**Minimum direct gap, mean nearest-neighbour distance, electron affinity and surface energy in a set of films that contain aluminium**

The following table holds calculated values. It gives the minimum direct gap, mean nearest-neighbour distance, electron affinity and surface energy for 8 films that contain aluminium. The calculations used PBEsol in CP2K.

\begin{tabular}{lrrrrrr}
\hline
crystal & crystal structure & film & minimum direct gap (eV) & mean nearest-neighbour distance (Å) & electron affinity (eV) & surface energy (J/m²) \\
\hline
TaAlO4(001) & P2/c & 4.9 Å & 2.81 & 1.83 & 4.009 & 1.50 \\
AlN(0001) & P6\_3/mmc & 8.4 Å & 3.77 & 1.92 & 2.044 & 1.01 \\
AlAs(11-20) & wurtzite & 6.1 Å & 1.30 & 2.46 & 4.399 & 0.77 \\
AlPO4(110) & C222\_1 & 5.1 Å & 5.69 & 1.59 & 2.973 & 0.58 \\
AlIn2As2P(010) & Imm2 & 12.5 Å & 0.99 & 2.50 & 4.004 & 0.56 \\
LiAlBr4(100) & Cmmm & 8.4 Å & 1.50 & 2.43 & 5.021 & 0.37 \\
VAlO4(100) & I-4m2 & 7.4 Å & 1.69 & 1.76 & 6.243 & 0.37 \\
AlInSbP(11-20) & P3m1 & 8.5 Å & 1.24 & 2.51 & 4.060 & 0.31 \\
\hline
\end{tabular}

Among these crystals, the minimum direct gap is largest for AlPO4(110) (5.69 eV). It is smallest for AlIn2As2P(010) (0.99 eV). Crystals with a larger mean nearest-neighbour distance mostly have a smaller minimum direct gap. AlN(0001) and VAlO4(100) form an exception. AlN(0001) has the larger mean nearest-neighbour distance of the two, with 1.92 Å against 1.76 Å. Its minimum direct gap, however, is larger, with 3.77 eV against 1.69 eV. Of the crystals in the table, 3 contain oxygen. For these, the minimum direct gap averages 3.40 eV. For the rest, it averages 1.76 eV.